**Overview of crystals that contain lithium with calculated band gap, formation energy, volume per atom and effective electron mass**

The table lists the band gap, formation energy, volume per atom and effective electron mass of 8 crystals that contain lithium, calculated with LDA in Quantum ESPRESSO. With LDA, calculated volumes are usually a little too small, so the densities are a little too high.

| crystal | structure | band gap (eV) | formation energy (eV/atom) | volume per atom (Å³) | electron mass (mₑ) |
|---|---|---|---|---|---|
| NaLiZn3Te4 | F-43m | 1.17 | −0.49 | 26.5 | 0.11 |
| Li2CN2 | I4/mmm | 3.44 | −0.85 | 11.0 | 0.70 |
| Na3LiS4 | P-3m1 | 1.16 | −0.94 | 19.2 | 0.63 |
| CsLiO | P6_3/mmc | 1.73 | −1.51 | 16.1 | 0.46 |
| RbLiO | P6_3/mmc | 2.57 | −1.55 | 14.2 | 0.36 |
| NaLiO | P6_3/mmc | 3.38 | −1.70 | 9.9 | 0.42 |
| Li2NbBiO6 | R3 | 1.56 | −2.10 | 11.3 | 0.62 |
| Li2MoSnO6 | R-3 | 2.45 | −2.23 | 10.1 | 1.04 |

Ranking the crystals by band gap and by volume per atom gives broadly opposite orders, with a larger band gap usually meaning a smaller volume per atom. The tendency does not hold between NaLiZn3Te4 and Na3LiS4: the band gap is 1.17 eV for NaLiZn3Te4 and 1.16 eV for Na3LiS4, but the volume per atom is 26.5 Å³ for NaLiZn3Te4 and 19.2 Å³ for Na3LiS4, so NaLiZn3Te4 has the larger volume per atom. The largest band gap belongs to Li2CN2 (3.44 eV), the smallest to Na3LiS4 (1.16 eV).